**Calculated effective hole mass and minimum direct gap of crystals that contain selenium**

The table below holds 13 crystals that contain selenium. Its columns give the effective hole mass and minimum direct gap. The values come from calculations with TPSS in VASP. Structure relaxation was done separately, with PBE+D3(BJ). Note the difference in origin: the mean atomic mass is set by the formula, while the other values are calculated.

```
crystal      structure  hole mass (mₑ)  minimum direct gap (eV)  mean atomic mass (u)
Al4Se3S           P3m1            0.49                    2.562                  47.1
Al2TeSe            R3m            0.36                    1.670                  65.1
Ga3InSe2S2        P3m1            0.30                    1.091                  68.3
MoSeS           P6_3mc            0.77                    1.603                  69.0
WMoSe2S2            Cm            0.75                    1.397                  83.6
MoSe2              R3m            0.86                    1.548                  84.6
GaInSe2            R3m            0.16                    0.481                  85.6
In4Se3S           P3m1            0.17                    0.536                  91.0
WSeS            P6_3mc            0.70                    1.735                  98.3
MoTeSe           P-6m2            0.74                    0.683                 100.8
W3MoSe8           Imm2            0.85                    1.213                 106.6
BiSb3Te2Se4         Pm            0.12                    0.319                 114.5
BiSbTeSe2          R3m            0.13                    0.413                 123.3
```

The minimum direct gap is largest for Al4Se3S (2.562 eV). It is smallest for BiSb3Te2Se4 (0.319 eV). The mean atomic mass and the minimum direct gap tend to move in opposite directions. A higher mean atomic mass mostly comes with a smaller minimum direct gap.

WSeS and Ga3InSe2S2 do not fit the tendency. WSeS has a higher mean atomic mass (98.3 u, against 68.3 u for Ga3InSe2S2). Its minimum direct gap is larger all the same (1.735 eV, against 1.091 eV). W3MoSe8 and GaInSe2 give another counterexample. Here W3MoSe8 has a higher mean atomic mass than GaInSe2, at 106.6 u versus 85.6 u. But the minimum direct gap of W3MoSe8 is larger, at 1.213 eV versus 0.481 eV. The mean minimum direct gap is 0.703 eV for the 3 crystals that contain indium. It is 1.314 eV for the others. MoSe2 and GaInSe2 are a useful pair. They share nearly the same mean atomic mass (84.6 u and 85.6 u). Yet their minimum direct gap is clearly different (1.548 eV and 0.481 eV).